We computed the density of states near the Fermi level and change in volume per atom of 10 point defects in crystals that contain zirconium at the r2SCAN level in VASP, and the table gathers the values.

| crystal | crystal structure | defect | DOS within 0.4 eV of the Fermi level (states/eV per atom) | change in volume (%) |
|---|---|---|---|---|
| ZrRuP | Pnma | 25% Hf | 0.506 | −0.646 |
| ZrN | rock salt | 6.25% Ru | 0.353 | −1.044 |
| SrZrIn6 | P4/mmm | 16.7% Al | 0.439 | −3.642 |
| Zr6CN5 | C2/m | 20% As | 0.278 | 11.370 |
| ZrHf2TiSi8 | C222 | 6.25% Al | 0.359 | 1.014 |
| ScZr | P3m1 | 20% W | 1.263 | −4.642 |
| ZrH | P4_2/mmc | 25% Hf | 0.465 | −1.616 |
| ZrHf5N6 | P2/m | 16.7% C | 0.264 | 1.387 |
| Zr3Ta4C7 | C2/m | 14.3% P | 0.295 | 6.266 |
| ZrHfN2 | C2/m | 12.5% C | 0.281 | 1.073 |

The change in volume per atom and the density of states near the Fermi level largely run against each other here: a larger change in volume per atom usually comes with a lower density of states near the Fermi level. One departure concerns ZrRuP with 25% Hf and SrZrIn6 with 16.7% Al. With −0.646 %, ZrRuP with 25% Hf has a larger change in volume per atom than SrZrIn6 with 16.7% Al with −3.642 %, but its density of states near the Fermi level is higher: 0.506 states/eV per atom compared with 0.439 states/eV per atom. At the top end of the change in volume per atom values sits Zr6CN5 with 20% As with 11.370 %. At the bottom end is ScZr with 20% W with −4.642 %.